Table of density of states near the Fermi level, volume per atom, Fermi velocity and formation energy, calculated with PBEsol in Quantum ESPRESSO 7.5, covering 16 crystals that contain gold.

```
crystal             DOS within 0.2 eV of the Fermi level (states/eV per atom)  volume per atom (Å³)  mean Fermi velocity (×10⁵ m/s)  formation energy (eV/atom)
CuAuO2 (P-3m1)                                                           0.92                  11.1                           2.164                      -0.049
Ti2CuAu (P4mm)                                                           0.56                  15.1                           3.902                      -0.326
AuPd3 (Cu3Au type)                                                       1.25                  15.2                           2.970                      -0.050
AgAuPt2 (P2/m)                                                           0.49                  15.7                           6.288                      -0.026
InNiAu2 (Pmmm)                                                           0.58                  16.0                           5.009                      -0.093
CrAu3 (Cu3Au type)                                                       0.48                  16.5                           4.808                       0.094
AgAu2 (Immm)                                                             0.26                  16.8                          12.168                      -0.050
MgAu3 (Cu3Au type)                                                       0.32                  16.9                          10.348                      -0.399
Ga3Au (I4/mmm)                                                           0.39                  17.2                          12.570                      -0.036
CuAgAuSn (P3m1)                                                          0.38                  19.1                           9.215                       0.058
LiAlAuPb (F-43m)                                                         0.42                  19.9                           9.093                      -0.016
YCdAu2 (Heusler)                                                         0.51                  20.1                           7.413                      -0.681
AlAu2Sn (P-6m2)                                                          0.28                  20.3                          10.777                      -0.247
MgAu (NiAs type)                                                         0.29                  20.5                          10.251                      -0.434
MgCdAuSn (F-43m)                                                         0.47                  20.6                          10.234                      -0.113
TlAuP2 (R3m)                                                             0.61                  23.6                           5.957                       0.288
```

On the whole, crystals with a higher density of states near the Fermi level have a lower Fermi velocity, though not without exception. Against the trend, Ga3Au has a Fermi velocity of 12.570 ×10⁵ m/s, higher than the 10.251 ×10⁵ m/s of MgAu, even though its density of states near the Fermi level of 0.39 states/eV per atom is higher than the 0.29 states/eV per atom of MgAu. AuPd3 has the highest density of states near the Fermi level, at 1.25 states/eV per atom. AgAu2 has the lowest, at 0.26 states/eV per atom.